Calculations with PBE in CP2K give the band gaps of the 12 crystals of three elements shown in the table. The crystal structures were relaxed beforehand with PBEsol. The mean atomic mass is not a result of the calculations. It follows directly from the chemical formula.

```
crystal	band gap (eV)	mean atomic mass (u)
Li7SbO6 (R3)	3.654	19
Ta3SnS6 (P6_3/mcm)	0.000	85
ScInSe3 (P6_3/mmc)	0.183	79
YTaO4 (Imm2)	4.419	56
WGeSn (C2/m)	0.000	125
NaBiS2 (Fdd2)	0.789	74
Si12GeC3 (Pm)	0.000	28
GaIn2Sb3 (Cm)	0.000	111
Al3GaO6 (R-3)	4.833	25
TiAl2Ru (F-43m)	0.457	51
TaSbS5 (P2/m)	0.000	66
Al2GeO4 (spinel)	1.909	27
```

The 4 crystals that contain oxygen have a mean band gap of 3.704 eV. The others have a mean of 0.179 eV. A higher mean atomic mass mostly goes with a smaller band gap in this table. Compare NaBiS2 and Si12GeC3: the mean atomic mass is 74 u for NaBiS2 and 28 u for Si12GeC3, so NaBiS2 has the higher mean atomic mass. Its band gap, however, is larger: 0.789 eV against 0.000 eV. As a rule, PBE underestimates band gaps compared with measurement.